Calculated values of band gaps are tabulated for 8 crystals of space group P6_3mc that contain carbon. The method is SCAN and the program VASP. Before these calculations, the structures were relaxed with PBE. The mean atomic mass is fixed by the formula and is not an output of the calculations.

```
crystal  band gap (eV)  mean atomic mass (u)
HfSiC2             1.4                 57.65
HfC                1.1                 95.25
ZrSiC2             1.0                 35.83
ZrC                0.8                 51.62
GePb2C             0.0                124.76
TaC                0.0                 96.48
TaSiC2             0.0                 58.26
TiC                0.0                 29.94
```

Along TiC 0.0 eV, ZrC 0.8 eV, HfC 1.1 eV, where one element moves down its group, the band gap rises throughout. In this table the band gap and the mean atomic mass show no clear relation.